Outward shift of the neighbours and maximum shift of a host atom for a set of point defects in crystals that contain indium

This table holds 12 point defects in crystals that contain indium. For each one it gives the outward shift of the neighbours and maximum shift of a host atom, as calculated with PBEsol in the unnamed code.

```
crystal	crystal structure	defect	mean outward shift of neighbours (Å)	max. shift of a host atom (Å)
GaInN2	P-4m2	N vacancy, −0.5% biaxial strain in the (001) plane, cell of 31 atoms	-0.006	0.211
LaIn2N3	P-3m1	La vacancy, cell of 23 atoms	0.125	0.134
In3Cu8Ag	R3m	In vacancy (next to 1 Ag, 12 Cu and 3 In), cell of 35 atoms	-0.054	0.370
Al2GaInN4	Cm	Ga-on-In antisite (site 1 of 2), cell of 32 atoms	-0.149	0.160
ScInN2	R-3m	In-on-Sc antisite, +1.6% biaxial strain in the (0001) plane, cell of 28 atoms	0.045	0.051
YSc2InN4	I-4m2	In vacancy, −0.75% biaxial strain in the (001) plane, cell of 39 atoms	0.120	0.132
In7As5P2	R3m	In vacancy (site 2 of 7), cell of 41 atoms	-0.373	0.381
In5As2P2N	R3m	In-on-As antisite (site 2 of 2), cell of 30 atoms	0.113	0.314
Hf3InN4	Pm-3m	Hf vacancy, cell of 63 atoms	0.080	0.136
In4SbAsP2	Pmm2	As-on-In antisite (next to 2 P and 2 Sb), cell of 32 atoms	-0.042	0.148
Ga3In3SbAs5	P3m1	As vacancy (site 2 of 5), cell of 47 atoms	-0.326	0.645
Zn3AlInO6	R3m	O vacancy (site 6 of 6), cell of 32 atoms	-0.115	0.253
```

Crystals with a larger outward shift of the neighbours mostly have a smaller maximum shift of a host atom. There are exceptions. Among the departures from this tendency is the In-on-As antisite in In5As2P2N. Its outward shift of the neighbours of 0.113 Å exceeds the -0.042 Å of the As-on-In antisite in In4SbAsP2, whereas its maximum shift of a host atom (0.314 Å) is larger than the 0.148 Å found for the As-on-In antisite in In4SbAsP2. The maximum shift of a host atom averages 0.163 Å over the 7 crystals that contain nitrogen. Over the other crystals it averages 0.359 Å.